Minimum optical phonon frequency, elastic constant C12 and formation energy for a set of crystals that contain caesium

Listed below are the minimum optical phonon frequency, elastic constant C12 and formation energy of 8 crystals that contain caesium, as calculated in SevenNet with SevenNet-l3i5. The mean atomic mass listed in the table is not a result of the calculations but follows directly from the chemical formula.

\begin{tabular}{lrrrr}
\hline
crystal & min. optical phonon at Γ (cm⁻¹) & C12 (GPa) & mean atomic mass (u) & formation energy (eV/atom) \\
\hline
Cs4PtIrF12 (P-3m1) & 25.3 & 15 & 63.7 & -2.2344 \\
Cs2AuF4 (I4/mmm) & 40.1 & 17 & 77.0 & -2.0115 \\
Cs2GeSnI6 (P4/m) & -109.9 & 7 & 121.9 & -1.0004 \\
Cs3Ta2NbO9 (P-3m1) & -267.1 & 100 & 66.5 & -2.3081 \\
Cs2AuPtO6 (Fm-3m) & -80.3 & 90 & 75.4 & -0.2339 \\
CsKSn2Br6 (P4/mmm) & -36.5 & 8 & 88.9 & -1.2821 \\
CsRbClF (P4mm) & 18.2 & 11 & 68.2 & -2.2924 \\
CsZr2BiO6 (P4/mmm) & -166.3 & 94 & 62.0 & -2.3991 \\
\hline
\end{tabular}

In most cases, a higher elastic constant C12 is accompanied by a lower mean atomic mass. Cs2AuF4 departs from this tendency: its elastic constant C12 is higher than that of CsRbClF (17 GPa against 11 GPa), yet its mean atomic mass is higher (77.0 u against 68.2 u). Among the 3 crystals that contain oxygen, the elastic constant C12 averages 95 GPa, whereas the remaining crystals average 12 GPa.

The negative entries in the table below are to be read as imaginary frequencies, which show that the structure, as given, is not dynamically stable.